Data brief: mean nearest-neighbour distance and density of states near the Fermi level of crystals that contain zirconium

Using PBE in SIESTA, the mean nearest-neighbour distance and density of states near the Fermi level were calculated for 11 crystals that contain zirconium, and the results are tabulated below. The mean atomic mass is not a calculated result but follows from the formula.

| crystal | structure | mean nearest-neighbour distance (Å) | mean atomic mass (u) | DOS within 0.2 eV of the Fermi level (states/eV per atom) |
|---|---|---|---|---|
| ZrAgSi2 | P4/nmm | 2.73 | 64 | 0.4 |
| ZrHf2Ti2N5 | Cm | 2.19 | 61 | 0.4 |
| Zr2HfTiN4 | I-4m2 | 2.23 | 58 | 0.4 |
| Zr2TiNbN4 | Cmmm | 2.22 | 47 | 0.4 |
| ZrAg2 | I4/mmm | 2.91 | 102 | 0.6 |
| ZrHf | R-3m | 3.19 | 135 | 1.5 |
| ZrAl3 | I4/mmm | 2.84 | 43 | 0.3 |
| ZrMo2 | cubic Laves | 2.85 | 94 | 0.5 |
| SrZrSi2Ge2 | Imm2 | 2.62 | 63 | 0.4 |
| ZrNiH2 | Cmmm | 1.97 | 38 | 0.5 |
| Zr2V2ReW | C2/m | 2.78 | 109 | 0.8 |

The mean nearest-neighbour distance of ZrHf is the largest in the table, at 3.19 Å, and that of ZrNiH2 the smallest, at 1.97 Å. The mean atomic mass and the mean nearest-neighbour distance broadly move together: crystals with a higher mean atomic mass generally have a larger mean nearest-neighbour distance. For ZrHf2Ti2N5 and ZrAl3 the order is different: ZrHf2Ti2N5 has the higher mean atomic mass (61 u versus 43 u), while its mean nearest-neighbour distance (2.19 Å) is smaller than that of ZrAl3 (2.84 Å). Similarly, Zr2V2ReW has a higher mean atomic mass than ZrMo2, at 109 u compared with 94 u, while its mean nearest-neighbour distance is smaller, at 2.78 Å compared with 2.85 Å.

Some of these crystals exist only on paper, and calculations like these do not show which of them can be made.